Work function, mean nearest-neighbour distance and band gap of films with (110) faces from calculation

We calculate the work function, mean nearest-neighbour distance and band gap of 16 films with (110) faces with r2SCAN, using VASP 6.6.1, and collect the results in the table below.

\begin{tabular}{lrrrrr}
\hline
crystal & crystal structure & film & work function (eV) & mean nearest-neighbour distance (Å) & band gap (eV) \\
\hline
ZrTi2CN2(110) & I4mm & 4.4 Å & 2.6 & 2.083 & 0.00 \\
ScInAu2(110) & Heusler & 9.5 Å & 4.2 & 2.886 & 0.00 \\
Ta3Ru(110) & P4/mmm & 4.5 Å & 4.4 & 2.596 & 0.00 \\
ZrHf2CN2(110) & I4mm & 9.1 Å & 2.4 & 2.188 & 0.00 \\
Ac(110) & fcc & 7.8 Å & 2.7 & 3.884 & 0.00 \\
AlRe2B2(110) & Cmmm & 5.9 Å & 4.8 & 2.073 & 0.00 \\
KHg2(110) & Imma & 4.3 Å & 2.7 & 3.237 & 0.00 \\
HfTiCN(110) & P4/mmm & 4.4 Å & 2.7 & 2.128 & 0.00 \\
LiPd2Sn(110) & Heusler & 8.9 Å & 4.3 & 2.650 & 0.00 \\
AuW(110) & CsCl type & 9.0 Å & 5.0 & 2.735 & 0.00 \\
SrSi2(110) & I4\_1/amd & 10.9 Å & 3.3 & 2.602 & 0.00 \\
ScS(110) & rock salt & 7.3 Å & 3.0 & 2.539 & 0.00 \\
TiAu4(110) & I4/m & 4.6 Å & 4.7 & 2.724 & 0.00 \\
CaHg(110) & CsCl type & 15.8 Å & 3.2 & 3.222 & 0.00 \\
HfAl(110) & Cmcm & 9.3 Å & 3.1 & 2.718 & 0.00 \\
AlNiCu(110) & I4mm & 10.3 Å & 4.9 & 2.422 & 0.00 \\
\hline
\end{tabular}

Of all entries, Ac(110) shows the largest mean nearest-neighbour distance (3.884 Å) and AlRe2B2(110) the smallest (2.073 Å). The mean nearest-neighbour distance and the work function show no clear relation in this table. Compare ZrTi2CN2(110) with AlRe2B2(110). Their mean nearest-neighbour distances almost match, at 2.083 Å and 2.073 Å, while their work functions differ clearly, at 2.6 eV and 4.8 eV.